The table below lists the maximum gap near the Fermi level, maximum shift of a host atom and maximum atomic spin moment of 8 point defects in crystals that contain bromine, all calculated with PBE+D3(BJ) in the unnamed plane-wave code.

| crystal | crystal structure | defect | max. gap near the Fermi level (eV) | max. shift of a host atom (Å) | max. spin moment of an atom (μB) |
|---|---|---|---|---|---|
| VBrCl | Cm | Cl-on-Br antisite, cell of 36 atoms | 1.2 | 0.033 | 2.33 |
| Te6Br2O11 | Cmcm | O interstitial, cell of 39 atoms | 1.1 | 0.156 | 1.26 |
| CdBr2 | R-3m | Br interstitial, cell of 37 atoms | 0.9 | 1.953 | 0.36 |
| ZrHfBr8 | P2 | Br vacancy (site 4 of 4), cell of 29 atoms | 2.2 | 0.435 | 0.26 |
| BeBr2 | Ibam | F interstitial, cell of 31 atoms | 5.1 | 0.940 | 0.12 |
| Nb2Br5Cl3 | Cm | Cl vacancy (site 2 of 3), cell of 29 atoms | 0.7 | 0.346 | 0.12 |
| Ta2Br5Cl3 | Cm | Li interstitial, cell of 31 atoms | 0.7 | 0.061 | 0.12 |
| HfBrN | Pmmn | Br vacancy, cell of 23 atoms | 1.6 | 0.107 | 0.06 |

The maximum shift of a host atom ranges from 0.033 Å for the Cl-on-Br antisite in VBrCl to 1.953 Å for the Br interstitial in CdBr2. Knowing the maximum shift of a host atom of a crystal in this table does not allow a reliable guess at its maximum gap near the Fermi level. Grouping the table shows a difference in maximum shift of a host atom: a mean of 0.147 Å for the 3 crystals that contain chlorine, and 0.718 Å for the rest.